The table below lists the mean nearest-neighbour distance and surface energy of 8 films with (0001) faces. All values were calculated with PET-OMat-S using UPET.

```json
[
  {"crystal": "Rb3Bi(0001)", "crystal structure": "P6_3/mmc", "film": "11.6 Å", "mean nearest-neighbour distance (Å)": 3.84, "surface energy (J/m²)": 0.13},
  {"crystal": "Te(0001)", "crystal structure": "P3_121", "film": "9.9 Å", "mean nearest-neighbour distance (Å)": 2.84, "surface energy (J/m²)": 0.32},
  {"crystal": "LiMg2(0001)", "crystal structure": "P6_3/mmc", "film": "7.6 Å", "mean nearest-neighbour distance (Å)": 3.07, "surface energy (J/m²)": 0.63},
  {"crystal": "La2O3(0001)", "crystal structure": "P-3m1", "film": "6.0 Å", "mean nearest-neighbour distance (Å)": 2.43, "surface energy (J/m²)": 0.65},
  {"crystal": "Cu(0001)", "crystal structure": "hcp", "film": "6.4 Å", "mean nearest-neighbour distance (Å)": 2.55, "surface energy (J/m²)": 1.41},
  {"crystal": "Co(0001)", "crystal structure": "P6_3/mmc", "film": "4.0 Å", "mean nearest-neighbour distance (Å)": 2.40, "surface energy (J/m²)": 2.07},
  {"crystal": "MnCo2(0001)", "crystal structure": "CdI2 type", "film": "11.9 Å", "mean nearest-neighbour distance (Å)": 2.40, "surface energy (J/m²)": 2.16},
  {"crystal": "TaMo4(0001)", "crystal structure": "R-3m", "film": "9.1 Å", "mean nearest-neighbour distance (Å)": 2.59, "surface energy (J/m²)": 2.85}
]
```

- Among the crystals listed, TaMo4(0001) has the highest surface energy, at 2.85 J/m², whereas the lowest surface energy, 0.13 J/m², belongs to Rb3Bi(0001).
- The mean nearest-neighbour distance and the surface energy are broadly related in the opposite sense, a larger mean nearest-neighbour distance usually going with a lower surface energy.
- Comparison of TaMo4(0001) with La2O3(0001) shows a departure from this pattern. The mean nearest-neighbour distance of TaMo4(0001) is larger (2.59 Å compared with 2.43 Å), whereas its surface energy is higher (2.85 J/m² compared with 0.65 J/m²).
- Although La2O3(0001) and MnCo2(0001) hardly differ in the mean nearest-neighbour distance, at 2.43 Å and 2.40 Å, a clear difference is seen in the surface energy, at 0.65 J/m² and 2.16 J/m².